### Calculated elastic constant C13, elastic constant C33 and Young's modulus of crystals of two elements

GPAW calculations at the PBEsol level were carried out for 12 crystals of two elements, and the resulting elastic constant C13, elastic constant C33 and Young's modulus are tabulated below.

| crystal | C13 (GPa) | C33 (GPa) | Young's modulus (GPa) |
|---|---|---|---|
| B2Te5 (I4/m) | 9 | 116 | 58 |
| GeSn (wurtzite) | 24 | 118 | 81 |
| CuS (wurtzite) | 83 | 166 | 50 |
| ZrH2 (I4/mmm) | 116 | 158 | 94 |
| Cd3Pd2 (P-3m1) | 68 | 194 | 67 |
| SrAl2 (P6/mmm) | 32 | 23 | 61 |
| HgPd (P4/mmm) | 137 | 167 | 104 |
| SiSn (P6_3mc) | 29 | 132 | 96 |
| TaB2 (P6/mmm) | 209 | 483 | 520 |
| CsBi (P4/mmm) | 12 | 64 | 48 |
| GeC (wurtzite) | 55 | 467 | 359 |
| Al6Ru (R-3) | 68 | 201 | 174 |

The elastic constant C33 is mostly higher where the Young's modulus is higher. An exception is formed by GeSn and CuS: the Young's modulus of GeSn (81 GPa) is higher than that of CuS (50 GPa), yet its elastic constant C33 (118 GPa) is lower than that of CuS (166 GPa). Among the crystals listed, TaB2 has the highest Young's modulus, at 520 GPa, and CsBi the lowest, at 48 GPa.